VASP 6.6.1 calculations with r2SCAN gave the maximum shift of a host atom and gap between filled and empty levels of the 10 point defects in crystals that contain silicon in the table.

| crystal | crystal structure | defect | max. shift of a host atom (Å) | gap between filled and empty levels (eV) |
|---|---|---|---|---|
| Si3Sn3N8 | C2 | N vacancy (site 3 of 4), cell of 27 atoms | 0.377 | 0.5 |
| Mg8SiGe3 | Pm-3m | Si-on-Ge antisite, cell of 24 atoms | 0.005 | 0.3 |
| Si2GeSn | Pmm2 | H interstitial, cell of 25 atoms | 0.528 | 0.0 |
| ZnSiO3 | R32 | Si-on-Zn antisite, cell of 40 atoms | 0.507 | 2.1 |
| Si3Ge | Imm2 | Ge interstitial, cell of 33 atoms | 0.145 | 0.0 |
| Si5SnC6 | P31m | C-on-Si antisite (site 2 of 2), cell of 36 atoms | 0.210 | 2.6 |
| ZrSiC2 | R3m | Si-on-Zr antisite, cell of 28 atoms | 0.248 | 1.6 |
| Si11Sn | Cm | Sn-on-Si antisite (site 7 of 11), cell of 36 atoms | 0.200 | 0.2 |
| Si5Ge3 | Amm2 | H interstitial, cell of 33 atoms | 0.467 | 0.0 |
| Ge2SiN4 | I-42d | N vacancy, cell of 27 atoms | 0.198 | 0.4 |

If the table is split, the 5 crystals that contain germanium come to a mean gap between filled and empty levels of 0.1 eV, the rest to 1.4 eV. A plot of gap between filled and empty levels against maximum shift of a host atom for these crystals would show scatter rather than a trend.